**Data for point defects in crystals that contain antimony: distance to the site's neighbours and change in volume per atom**

This table contains calculated distance to the site's neighbours and change in volume per atom for 11 point defects in crystals that contain antimony. Method: r2SCAN. Code: VASP.

```
crystal,crystal structure,defect,mean distance to neighbours (Å),change in volume (%)
Al3SbAsP,P3m1,"Sn-doped, cell of 24 atoms",2.598,2.91
Zr3Ni3Sb4,I-43d,12.5% Sn,2.532,0.32
Ga5InSb4As2,P3m1,"S-doped, cell of 36 atoms",2.581,0.30
RuSb2,Pnnm,"Sn-doped, cell of 24 atoms",2.897,0.20
Ba2AgSb,Heusler,"Zn-doped, cell of 32 atoms",3.651,0.17
Ga3In2Sb4As,Cm,25% Ge,2.652,-0.50
Al5SbAs2P2,R3m,"Zn-doped, cell of 30 atoms",2.437,-0.55
NaMgSb,P4/nmm,"Li-doped, cell of 24 atoms",3.214,-1.29
Al3GaSb4,R3m,"Ge-doped, cell of 32 atoms",2.485,-1.41
AlGa4Sb5,Cm,"Si-doped, cell of 30 atoms",2.433,-1.96
Hf2GaSb3,P-4m2,25% W,2.916,-3.32
```

Zn-doped Ba2AgSb has the largest distance to the site's neighbours in the table, 3.651 Å. The smallest is that of Si-doped AlGa4Sb5, 2.433 Å. The change in volume per atom does not follow the distance to the site's neighbours in any consistent way here. Sn-doped RuSb2 and Hf2GaSb3 with 25% W have almost the same distance to the site's neighbours (2.897 Å and 2.916 Å) but clearly different change in volume per atom (0.20 % and -3.32 %).